The following table gives mean nearest-neighbour distance and minimum direct gap for each of 9 crystals that contain sodium, as calculated at the r2SCAN level in VASP.

| crystal | structure | mean nearest-neighbour distance (Å) | minimum direct gap (eV) |
|---|---|---|---|
| CsNa2CuTe2 | P4mm | 2.897 | 0.9 |
| RbNaF2 | P4/mmm | 2.641 | 5.7 |
| Cs2NaYF6 | Fm-3m | 2.395 | 8.1 |
| Na3LiO2 | Pn-3m | 2.307 | 3.2 |
| NaSnN | P6_3mc | 2.296 | 1.8 |
| Na2O | Pn-3m | 2.160 | 1.0 |
| NaLiSO | P3m1 | 2.013 | 0.4 |
| NaZr2AlO6 | Pmm2 | 1.989 | 2.9 |
| NaLaW2O8 | I-4 | 1.914 | 4.6 |

Among these crystals, Cs2NaYF6 has the largest minimum direct gap (8.1 eV), while NaLiSO has the smallest (0.4 eV). For these crystals, knowing the mean nearest-neighbour distance says little about the minimum direct gap.